Below are 8 films that contain aluminium. For each, the mean nearest-neighbour distance, band gap, surface energy and electron affinity were calculated with PBE, using GPAW 26.7.0.

```
crystal         crystal structure    film  mean nearest-neighbour distance (Å)  band gap (eV)  surface energy (J/m²)  electron affinity (eV)
Al3As2P(11-20)               P3m1   7.9 Å                                2.406            1.2                   0.74                   4.250
NaAlO2(010)                Pna2_1   3.5 Å                                1.843            2.6                   1.34                   2.724
AlN(10-10)               wurtzite  13.5 Å                                1.864            2.7                   2.13                   2.978
Al2O3(10-11)                 R-3c   6.0 Å                                1.831            4.8                   1.12                   3.330
YAl3N4(11-20)                P3m1   6.5 Å                                1.890            2.2                   1.15                   2.389
Al2GaAs3(100)                Imm2   8.1 Å                                2.464            1.2                   0.65                   4.089
AlGa4As5(100)                 I-4  13.6 Å                                2.511            0.9                   0.88                   3.586
YAlN2(11-20)                  R3m   3.4 Å                                1.900            1.3                   0.84                   1.987
```

- The mean nearest-neighbour distance and the band gap tend to move in opposite directions. Where the mean nearest-neighbour distance is larger, the band gap is mostly smaller.
- Not every pair follows this. AlN(10-10) has a mean nearest-neighbour distance of 1.864 Å, and NaAlO2(010) one of 1.843 Å. The band gap of AlN(10-10) is larger, however, at 2.7 eV compared with 2.6 eV.
- Of all entries, Al2O3(10-11) has the largest band gap (4.8 eV). At the other end stands AlGa4As5(100), with 0.9 eV.